**Table of minimum direct gap, density and formation energy for crystals that contain tantalum**

The table lists the minimum direct gap, density and formation energy of 6 crystals that contain tantalum, which we calculate with PBE in VASP 6.6.1.

| crystal | structure | minimum direct gap (eV) | density (g/cm³) | formation energy (eV/atom) |
|---|---|---|---|---|
| ScZr2TaO8 | I-4 | 3.81 | 6.54 | −3.27 |
| YTaO4 | I-4m2 | 3.03 | 6.16 | −3.23 |
| Y2TaNbO8 | Immm | 2.38 | 5.94 | −3.11 |
| LuTa2AlO8 | P2 | 3.86 | 8.31 | −3.07 |
| TaNbO5 | Pmc2_1 | 2.70 | 4.70 | −2.73 |
| TaV2PO10 | Pm | 1.22 | 4.15 | −2.23 |

The density ranges from 4.15 g/cm³ for TaV2PO10 to 8.31 g/cm³ for LuTa2AlO8. In most cases, a larger minimum direct gap goes with a higher density. TaNbO5 and Y2TaNbO8 go against this tendency: TaNbO5 has the larger minimum direct gap (2.70 eV against 2.38 eV), yet its density is lower, 4.70 g/cm³ against 5.94 g/cm³.